# Calculated minimum direct gaps for crystals of three elements

This table covers 11 crystals of three elements. It gives their minimum direct gaps, calculated with PBEsol+D3(BJ). The program was GPAW 26.7.0. The atomic positions and cells were relaxed with PBE+D3(BJ) before this step. Mean atomic mass comes from the chemical formula alone, not from the calculations.

```
crystal,structure,mean atomic mass (u),minimum direct gap (eV)
AlH3O3,P2_1/c,11.14,5.5
BaSnF4,P4/nmm,55.34,3.5
ZnCd2Cl6,C2/m,55.88,3.6
NaBBr4,Cmcm,58.90,4.3
Sn2SeS3,Pmc2_1,68.76,0.7
SbSBr,Pnma,77.91,1.7
Ga4TeSe3,P2/m,80.43,0.5
GaInSe2,P3m1,85.62,0.3
Ga2TeSe,P6_3mc,86.50,0.3
Bi2Te2S,R3m,141.04,0.5
Bi3SbTe6,Pm,151.43,0.2
```

As a rule, the minimum direct gap is smaller where the mean atomic mass is higher. The rule is not strict. Compare NaBBr4 and BaSnF4. The mean atomic mass of NaBBr4 is higher: 58.90 u against 55.34 u. But its minimum direct gap is larger: 4.3 eV against 3.5 eV. Likewise, the mean atomic mass of Bi2Te2S, 141.04 u, is higher than that of GaInSe2, 85.62 u. The minimum direct gap of Bi2Te2S is larger, however: 0.5 eV compared with 0.3 eV. The mean minimum direct gap is 0.4 eV for the 4 crystals that contain tellurium, and 2.8 eV for the rest.